The table lists the maximum zone-centre phonon frequency without LO shift, shear modulus and elastic constant C44 of 18 crystals that contain platinum, calculated with MACE-MPA-0 in MACE.

```
crystal	structure	max. phonon at Γ, no LO shift (cm⁻¹)	shear modulus (GPa)	C44 (GPa)
Cs3PtO2	P4_2/mnm	515.74	7.75	3
Ni6Pt2Si3Ge	P3m1	336.16	22.51	34
Al4CuPt3	R3	330.62	62.34	59
PdPtSi	P3m1	322.63	56.48	79
NbAl5Pt2	I4/mmm	322.03	66.89	74
Al3Pt	Cu3Au type	320.08	25.83	17
Al2GaPt2	P3m1	309.07	60.41	63
Ti2CuPt	P4mm	278.48	62.03	92
NiPtSiGe	P4mm	278.13	50.85	47
Al2CoPt3	P4mm	267.49	49.70	49
Fe3CoPt	P4mm	252.94	82.03	119
Mg2Pt	antifluorite	249.95	23.13	19
NiCu3Pt2	P-3m1	239.70	69.51	59
Mn6PtIr	P-6m2	206.30	95.92	66
CoPt	P4/mmm	189.56	111.87	137
MnPtSn	P4_2/mmc	184.19	32.27	32
Au6PdPt	P4/mmm	148.50	32.57	45
Pt6PbSb	P4/mmm	140.70	24.68	26
```

The highest elastic constant C44 belongs to CoPt, the lowest to Cs3PtO2. As a rule, a higher elastic constant C44 goes with a higher shear modulus in this table.

PdPtSi runs against this: its elastic constant C44 is higher than that of NiCu3Pt2 (79 GPa against 59 GPa), but its shear modulus is lower (56.48 GPa against 69.51 GPa). The tendency also fails for Ni6Pt2Si3Ge and Al3Pt. Although the elastic constant C44 of Ni6Pt2Si3Ge is higher (34 GPa against 17 GPa), its shear modulus is lower (22.51 GPa against 25.83 GPa for Al3Pt).